The 10 point defects in crystals that contain lithium in the following table are characterised by their maximum atomic spin moment and maximum gap near the Fermi level, each value being the result of a calculation with HSE06 in the unnamed code. It should be said that the structures were not relaxed in these calculations but had been relaxed beforehand with PBE.

| crystal | crystal structure | defect | max. spin moment of an atom (μB) | max. gap near the Fermi level (eV) |
|---|---|---|---|---|
| Li3N | P6/mmm | Li vacancy (2-fold site), +1% biaxial strain in the (0001) plane, cell of 31 atoms | 0.385 | 0.638 |
| Na2LiRh3O6 | C2/m | P-doped, cell of 36 atoms | 0.153 | 1.496 |
| LiAuS | Fddd | S-on-Au antisite, cell of 24 atoms | 0.226 | 1.739 |
| LiAgCl2 | Pmn2_1 | H interstitial, +0.5% biaxial strain in the (001) plane, cell of 33 atoms | 0.199 | 1.833 |
| Li2MgMn3O8 | R-3m | Fe-doped, cell of 28 atoms | 2.689 | 3.083 |
| LiSiNO | Pca2_1 | Cd-doped, cell of 32 atoms | 0.101 | 3.650 |
| Li2TaNbO6 | R3 | Hg-doped, cell of 40 atoms | 0.120 | 3.820 |
| NaLiBrCl | R3m | S-doped, −1.5% biaxial strain in the (0001) plane, cell of 28 atoms | 0.567 | 4.532 |
| Na4Li2MnCl8 | I4/mmm | Se-doped, cell of 30 atoms | 4.467 | 4.674 |
| LiF | rock salt | F vacancy, cell of 53 atoms | 0.017 | 6.885 |

The maximum atomic spin moments range from 0.017 μB for the F vacancy in LiF up to 4.467 μB for Se-doped Na4Li2MnCl8. The maximum gap near the Fermi level and the maximum atomic spin moment of these crystals do not appear to be related in any clear way.